**A look at mean nearest-neighbour distance, elastic constant C44, shear modulus and elastic constant C12 in crystals of space group R3c**

Using UPET 0.3.1 and PET-MAD-S 1.6, we calculated the mean nearest-neighbour distance, elastic constant C44, shear modulus and elastic constant C12 for 16 crystals of space group R3c, and the table shows the results.

```
crystal	mean nearest-neighbour distance (Å)	C44 (GPa)	shear modulus (GPa)	C12 (GPa)
CaHgI3	3.1455	6.67	4	17.15
SrHgBr3	3.0263	10.42	6	21.80
Na3AsS3	2.5059	15.24	14	23.11
CaHgBr3	2.9346	9.62	6	27.76
LiSbS3	2.4787	29.71	27	27.97
LiAgH3	1.9011	28.70	23	34.31
Cu3AsS3	2.2513	18.85	20	36.34
LiTaO3	1.9332	91.50	89	49.09
LiNbO3	1.9106	53.68	63	55.62
SrHgF3	2.4308	14.39	11	59.04
HgPbF3	2.4214	10.21	10	59.58
CaHgF3	2.3033	23.66	19	62.33
AlInS3	2.4267	35.20	42	69.86
GaInS3	2.4036	6.03	14	79.97
HfZnO3	1.9867	81.58	82	147.47
ZnSiO3	1.8157	127.79	152	187.67
```

No crystal in the table exceeds the mean nearest-neighbour distance of CaHgI3, at 3.1455 Å, and none falls below that of ZnSiO3, at 1.8157 Å. There is a clear tendency here for a higher shear modulus to come with a smaller mean nearest-neighbour distance. The trend does not hold for LiSbS3 and GaInS3. With 27 GPa against 14 GPa, LiSbS3 is the one whose shear modulus is higher, but its mean nearest-neighbour distance is larger (2.4787 Å against 2.4036 Å).